# Distance to the site's neighbours, maximum gap near the Fermi level and change in volume per atom of point defects in crystals that contain germanium

The table lists distance to the site's neighbours, maximum gap near the Fermi level and change in volume per atom for 13 point defects in crystals that contain germanium, all computed with PBEsol in GPAW 26.7.0.

| crystal | crystal structure | defect | mean distance to neighbours (Å) | max. gap near the Fermi level (eV) | change in volume (%) |
|---|---|---|---|---|---|
| SiGe4 | C2/m | 16.7% Ga | 2.4337 | 0.21 | 0.5 |
| SiGe2 | C2/m | Al-doped, +0.5% biaxial strain in the (001) plane, cell of 36 atoms | 2.4527 | 0.36 | 0.1 |
| Si3Ge2 | Cm | Ga-doped, cell of 30 atoms | 2.4158 | 0.47 | 0.6 |
| CdGeP2 | I-42d | 12.5% In | 2.5542 | 0.64 | 1.1 |
| Ge3N4 | I-43d | 12.5% O | 1.9320 | 0.75 | 3.3 |
| Ge5SnN8 | R-3m | O-doped, cell of 28 atoms | 2.1096 | 0.79 | 1.4 |
| GeSnO4 | P-42_1m | 12.5% V | 1.9443 | 0.81 | -1.2 |
| SiGe5Sn3C9 | P31m | In-doped, cell of 36 atoms | 2.1563 | 0.93 | 0.0 |
| ZnGeP2 | I-42d | As-doped, cell of 32 atoms | 2.4176 | 1.05 | 0.8 |
| ZrPtGe | half-Heusler | Co-doped, cell of 24 atoms | 2.5403 | 1.11 | -1.7 |
| GeO2 | P4_2/mnm | 6.25% F, −1.6% biaxial strain in the (001) plane | 2.0450 | 1.15 | 2.3 |
| CsGeBr3 | R3m | Al-doped, cell of 35 atoms | 2.5837 | 1.38 | -2.2 |
| Si3Ge3N8 | Pm | S-doped, cell of 28 atoms | 2.1944 | 2.09 | 4.5 |

At 2.09 eV, the maximum gap near the Fermi level of S-doped Si3Ge3N8 is the largest here. The maximum gap near the Fermi level of SiGe4 with 16.7% Ga, 0.21 eV, is the smallest. I see no consistent link between the distance to the site's neighbours and the maximum gap near the Fermi level in these data. SiGe4 with 16.7% Ga and As-doped ZnGeP2 have nearly the same distance to the site's neighbours (2.4337 Å, 2.4176 Å) but clearly different maximum gap near the Fermi level: 0.21 eV vs 1.05 eV.